Calculated values of longitudinal speed of sound, Poisson's ratio and Debye temperature are given for 12 crystals that contain silicon. All calculations were carried out in the unnamed code at the HSE06 level.

```
crystal	structure	longitudinal speed of sound (km/s)	Poisson's ratio	elastic Debye temperature (K)
Ba6SiGeO2	P4/mmm	3.938	0.2221	247.24
MgZnSi2Sb2As2	C2	4.829	0.2700	304.91
Zn2Si	antifluorite	4.869	0.3059	332.01
NiIrSi2	Pmc2_1	5.921	0.2924	453.40
LiIr2Si	Heusler	5.617	0.2595	464.36
NiSi2	fluorite	6.872	0.3509	468.72
TaMoSi	P-62m	6.268	0.2657	474.22
Zn3Si2GeP6	C2	6.712	0.2415	481.74
Mg3ZnSi2	Pn-3m	6.649	0.2134	484.82
SiO2	I-42d	5.661	0.0597	505.34
VCo2Si2	I4/mmm	7.304	0.3127	556.04
Nb2CoSi2	Immm	7.663	0.2389	616.98
```

- In general, the longitudinal speed of sound is higher where the Debye temperature is higher.
- Compare SiO2 and NiSi2: the Debye temperature is higher for SiO2 (505.34 K against 468.72 K), whereas the longitudinal speed of sound of SiO2 is lower (5.661 km/s against 6.872 km/s). This does not follow the tendency.
- The lowest Debye temperature was calculated for Ba6SiGeO2, 247.24 K, whereas Nb2CoSi2 reaches the highest Debye temperature in the set, 616.98 K.

Calculations of this kind do not show whether all of these crystals can be made, and some of them exist only on paper.